What follows are the calculated Fermi velocity and density of states near the Fermi level of 9 crystals of space group P-3m1 that contain nitrogen. The method was PBEsol, and the program was FLEUR MaX-R8.1. These calculations start from structures relaxed with PBE. Unlike the other columns, the mean atomic mass is not a calculated value. It is read off the formula.

| crystal | mean Fermi velocity (×10⁵ m/s) | mean atomic mass (u) | DOS within 0.2 eV of the Fermi level (states/eV per atom) |
|---|---|---|---|
| CrWN2 | 4.4 | 66 | 0.679 |
| VWN2 | 4.9 | 66 | 0.500 |
| Ti2CN | 3.6 | 30 | 0.443 |
| TaVN2 | 2.8 | 65 | 0.435 |
| TaWN2 | 6.0 | 98 | 0.409 |
| TaMoN2 | 6.1 | 76 | 0.404 |
| Zr2CN | 4.8 | 52 | 0.342 |
| HfCrN2 | 3.8 | 65 | 0.327 |
| Hf2CN | 5.4 | 96 | 0.298 |

The Fermi velocity is highest for TaMoN2 (6.1 ×10⁵ m/s) and lowest for TaVN2 (2.8 ×10⁵ m/s). Look down the table, and a pattern appears. A higher mean atomic mass generally goes with a higher Fermi velocity.

TaVN2 and Zr2CN go against this tendency. TaVN2 has the higher mean atomic mass, 65 u against 52 u. Yet its Fermi velocity is lower, 2.8 ×10⁵ m/s against 4.8 ×10⁵ m/s. The mean atomic mass of VWN2 is 66 u, and that of TaVN2 is 65 u. These are nearly the same. The Fermi velocity, 4.9 ×10⁵ m/s against 2.8 ×10⁵ m/s, is clearly not.